For 8 crystals of space group P3m1 that contain sulfur, the minimum direct gaps were calculated with GPAW at the PBEsol+D3(BJ) level and are given in the table. The geometries were taken from earlier relaxations with PBE+D3(BJ). The mean atomic mass is not a result of the calculations. It follows directly from the chemical formula.

| crystal | minimum direct gap (eV) | mean atomic mass (u) |
|---|---|---|
| Ga8Se7S | 0.736 | 71.42 |
| Sn4SeS7 | 1.038 | 64.85 |
| Al4TeSe2S | 1.243 | 53.19 |
| In4TeSe2S | 0.184 | 97.11 |
| In2SeS | 0.414 | 85.17 |
| Ga4TeSe2S | 0.507 | 74.56 |
| Ga6In2Se5S3 | 0.674 | 71.19 |
| Ga2In2Se3S | 0.528 | 79.76 |

With 1.243 eV, Al4TeSe2S has the largest minimum direct gap in the table, while In4TeSe2S has the smallest, 0.184 eV. The minimum direct gap and the mean atomic mass tend to change in opposite directions: crystals with a larger minimum direct gap mostly have a lower mean atomic mass. Ga8Se7S has a larger minimum direct gap than Ga6In2Se5S3 (0.736 eV against 0.674 eV), but its mean atomic mass is higher (71.42 u against 71.19 u). The 4 crystals that contain indium have a mean minimum direct gap of 0.450 eV. For the others, the mean is 0.881 eV.